### Fermi velocity and density of states near the Fermi level of crystals of space group F-43m

We calculated the Fermi velocity and density of states near the Fermi level of 10 crystals of space group F-43m with PBEsol, running the calculations in VASP. The table gathers the results. Before these calculations, the crystal structures had been relaxed with a different method, PBE. The mean atomic mass is listed for convenience. It is taken from the formula, not from the calculations.

```
crystal,mean Fermi velocity (×10⁵ m/s),DOS within 0.2 eV of the Fermi level (states/eV per atom),mean atomic mass (u)
MnAlNiSi,2.7,0.57,42.17
Li2AgSn,9.8,0.28,60.12
ScZnAlPd,5.4,0.43,60.93
MnAlNiSn,3.0,0.69,64.83
MnAlCoSn,2.9,0.63,64.89
TiAlAgRu,3.7,0.75,70.95
LiInCdNi,8.7,0.38,73.22
LiMgHgPd,9.4,0.36,84.56
Na2CdPb,6.9,0.22,91.40
MnAlPtSn,3.1,0.55,98.93
```

As a rough rule, crystals with a higher density of states near the Fermi level tend to have a lower Fermi velocity. TiAlAgRu and MnAlNiSi run against this tendency. TiAlAgRu has the higher density of states near the Fermi level of the two (0.75 states/eV per atom and 0.57 states/eV per atom), while its Fermi velocity is higher (3.7 ×10⁵ m/s and 2.7 ×10⁵ m/s). We can also point to LiMgHgPd and Na2CdPb as an exception. The values of density of states near the Fermi level are 0.36 states/eV per atom and 0.22 states/eV per atom, so LiMgHgPd has the higher density of states near the Fermi level. Its Fermi velocity, though, is higher than that of Na2CdPb, with 9.4 ×10⁵ m/s against 6.9 ×10⁵ m/s. Start by finding the ends of the range. Li2AgSn has the highest Fermi velocity in the table, 9.8 ×10⁵ m/s, and MnAlNiSi has the lowest Fermi velocity, 2.7 ×10⁵ m/s.